I run vdW-DF-cx calculations in SIESTA for 11 films that contain aluminium, and the table shows the resulting work function and density of states near the Fermi level. These values use structures that I first relax with PBEsol.

<table>
<tr><th>crystal</th><th>crystal structure</th><th>film</th><th>work function (eV)</th><th>DOS within 0.2 eV of the Fermi level (states/eV per atom)</th></tr>
<tr><td>MnAlFe2(110)</td><td>Heusler</td><td>4.0 Å</td><td>4.559</td><td>1.4</td></tr>
<tr><td>AlCo(001)</td><td>P2_13</td><td>6.8 Å</td><td>4.438</td><td>1.3</td></tr>
<tr><td>Mn3Al3Ir2(0001)</td><td>–</td><td>8 Å, Al at the surface</td><td>4.588</td><td>0.9</td></tr>
<tr><td>Al2FeIr(110)</td><td>Heusler</td><td>8.3 Å</td><td>4.716</td><td>0.9</td></tr>
<tr><td>TiAlCo2(110)</td><td>P4/mmm</td><td>4.1 Å</td><td>4.298</td><td>0.8</td></tr>
<tr><td>Al4Ni3(001)</td><td>C2/m</td><td>13.5 Å</td><td>4.220</td><td>0.5</td></tr>
<tr><td>Al2NiRu(110)</td><td>P4/mmm</td><td>6.3 Å</td><td>4.709</td><td>0.5</td></tr>
<tr><td>Al3Ni(11-20)</td><td>R-3m</td><td>5.6 Å</td><td>4.124</td><td>0.5</td></tr>
<tr><td>Al6Rh5Ru5Si4(110)</td><td>–</td><td>10 Å, Si at the surface</td><td>4.928</td><td>0.4</td></tr>
<tr><td>Al2Cu(101)</td><td>I4/mcm</td><td>7.5 Å</td><td>4.357</td><td>0.4</td></tr>
<tr><td>Al3Pt2(10-10)</td><td>P-3m1</td><td>7.3 Å</td><td>4.606</td><td>0.3</td></tr>
</table>

Al3Ni(11-20) has the smallest work function, 4.124 eV, and Al6Rh5Ru5Si4(110) the largest, 4.928 eV. In this table, the work function does not follow the density of states near the Fermi level in any clear way. Of the crystals in the table, 3 contain nickel. Their mean work function is 4.351 eV, against 4.561 eV for the others.